Mean nearest-neighbour distance and density of crystals that contain carbon

For 13 crystals that contain carbon, the table gives the mean nearest-neighbour distance and density. These values come from calculations with PBEsol, carried out in the unnamed plane-wave code.

\begin{tabular}{lrrr}
\hline
crystal & structure & mean nearest-neighbour distance (Å) & density (g/cm³) \\
\hline
Si7C & C2/m & 2.133 & 2.522 \\
ScCN & C2/m & 1.621 & 3.466 \\
Ti6ZnAlC2 & P4/mmm & 2.234 & 4.754 \\
Si2GeSnC2 & P3m1 & 2.036 & 4.886 \\
NbSiC2 & P6\_3mc & 1.953 & 4.944 \\
Ti7C3N4 & R3m & 2.112 & 5.305 \\
Ga2PC2 & I4/mmm & 1.966 & 5.646 \\
ZrHfAl3C4 & P-6m2 & 2.096 & 6.269 \\
MoGeC2 & P3m1 & 1.976 & 6.524 \\
RuC2 & Pmmn & 1.686 & 7.489 \\
SiPb6C5 & Cm & 2.064 & 8.890 \\
Ta2Nb3CN4 & Amm2 & 2.212 & 10.940 \\
Hf4C3N & Pm-3m & 2.291 & 13.190 \\
\hline
\end{tabular}

The density spans from 2.522 g/cm³ for Si7C up to 13.190 g/cm³ for Hf4C3N. The mean nearest-neighbour distance and the density do not appear to be connected in any evident way here. Ti6ZnAlC2 and Ta2Nb3CN4 have nearly the same mean nearest-neighbour distance, 2.234 Å and 2.212 Å, yet their densities differ clearly: 4.754 g/cm³ against 10.940 g/cm³.